# How point defects in crystals that contain aluminium differ in maximum gap near the Fermi level, change in volume per atom and distance to the site's neighbours

Calculations with PBEsol in VASP 6.6.1 give the maximum gap near the Fermi level, change in volume per atom and distance to the site's neighbours of 11 point defects in crystals that contain aluminium, collected in the table below.

| crystal | crystal structure | defect | max. gap near the Fermi level (eV) | change in volume (%) | mean distance to neighbours (Å) |
|---|---|---|---|---|---|
| AlBN2 | P3m1 | 12.5% C, −1% biaxial strain in the (0001) plane | 3.222 | 1.05 | 1.78 |
| Al7InN8 | P3m1 | 3.12% C | 1.856 | 0.16 | 1.94 |
| AlN | rock salt | 6.25% C | 4.088 | 1.08 | 2.03 |
| AlGaO3 | Cm | 25% Sn | 2.213 | 6.08 | 2.16 |
| LaAl2BiO6 | R32 | Zr-doped, cell of 40 atoms | 3.142 | -0.69 | 2.20 |
| Al4GaB3P8 | Cm | 12.5% Si | 0.433 | 0.29 | 2.23 |
| AlGa5Sb6 | C222 | 16.7% Si | 0.392 | -4.60 | 2.43 |
| Al5Sb2As2P | Cm | Ge-doped, cell of 30 atoms | 0.430 | -1.61 | 2.46 |
| Al2Ga2InAs5 | R3m | Mg-doped, cell of 30 atoms | 0.260 | 0.90 | 2.56 |
| Al4GaSb5 | Imm2 | 10% Te | 0.756 | 0.97 | 2.75 |
| AlIn5As2P4 | P3m1 | Te-doped, cell of 48 atoms | 0.542 | 1.56 | 2.84 |

As a rule, the maximum gap near the Fermi level falls as the distance to the site's neighbours rises in this table. Not every pair fits. With a distance to the site's neighbours of 2.75 Å, Al4GaSb5 with 10% Te is ahead of AlGa5Sb6 with 16.7% Si at 2.43 Å, but its maximum gap near the Fermi level of 0.756 eV is larger than the 0.392 eV of AlGa5Sb6 with 16.7% Si. A further case is Zr-doped LaAl2BiO6 set beside Al7InN8 with 3.12% C. Here the larger distance to the site's neighbours belongs to Zr-doped LaAl2BiO6, 2.20 Å against 1.94 Å, yet Zr-doped LaAl2BiO6 comes out with a maximum gap near the Fermi level of 3.142 eV, which is larger than the 1.856 eV of Al7InN8 with 3.12% C. Looking at distance to the site's neighbours alone, Te-doped AlIn5As2P4 leads with 2.84 Å, and AlBN2 with 12.5% C trails with 1.78 Å.